The table below gives outward shift of the neighbours and defect formation energy for 7 point defects in crystals that contain tin, calculated with PET-OMat-S using UPET.

```
crystal    crystal structure                                                       defect  mean outward shift of neighbours (Å)  defect formation energy (eV)
Zn4SiSnO8                I-4                                 Zn vacancy, cell of 27 atoms                                   0.1                          5.97
Sr2SnS4                 Ama2                   Sr vacancy (7-fold site), cell of 27 atoms                                   0.0                          5.71
SiGeSn2                 P3m1  Sn-on-Ge antisite (next to 1 Si and 3 Sn), cell of 32 atoms                                   0.1                          0.27
Si4SnC5                  R3m             C-on-Si antisite (site 3 of 4), cell of 40 atoms                                  −0.2                          4.28
Si7Sn                   Cmm2                   Si vacancy (site 3 of 5), cell of 23 atoms                                  −0.1                          3.52
PdSnS                 Pca2_1                          Sn-on-Pd antisite, cell of 24 atoms                                   0.2                          1.30
Si2GeSn                 Pmm2                          Si-on-Ge antisite, cell of 32 atoms                                   0.0                          0.09
```

We see no clear connection between the outward shift of the neighbours and the defect formation energy of these crystals. The largest outward shift of the neighbours here is that of the Sn-on-Pd antisite in PdSnS, 0.2 Å, and the smallest is that of the C-on-Si antisite in Si4SnC5, −0.2 Å.